Table: mean nearest-neighbour distance, density and lattice parameter c, crystals of space group Pc that contain phosphorus

For each of 6 crystals of space group Pc that contain phosphorus, the mean nearest-neighbour distance, density and lattice parameter c were calculated with r2SCAN, using the unnamed plane-wave code, and are entered in the table. Bear in mind that some of these crystals exist only on paper. Calculations like these do not show whether they can be made.

| crystal | mean nearest-neighbour distance (Å) | density (g/cm³) | c (Å) |
|---|---|---|---|
| TaSbP4O10 | 1.655 | 4.2 | 6.6967 |
| TaBiP4O10 | 1.668 | 4.7 | 6.6850 |
| Nb2AsP | 2.566 | 7.2 | 6.2764 |
| TaNbP2 | 2.532 | 8.8 | 6.1792 |
| Cd2Sn2AsP3 | 2.523 | 5.0 | 8.4493 |
| TaAsP4O10 | 1.642 | 3.9 | 6.5509 |

Range of mean nearest-neighbour distance: from 1.642 Å for TaAsP4O10 up to 2.566 Å for Nb2AsP. The density broadly follows the mean nearest-neighbour distance: a larger mean nearest-neighbour distance usually comes with a higher density. Compare Nb2AsP with TaNbP2: Nb2AsP has the larger mean nearest-neighbour distance (2.566 Å against 2.532 Å) but the lower density (7.2 g/cm³ against 8.8 g/cm³). Replacing one element by the next one down its group raises the mean nearest-neighbour distance each time: TaAsP4O10 1.642 Å, TaSbP4O10 1.655 Å, TaBiP4O10 1.668 Å.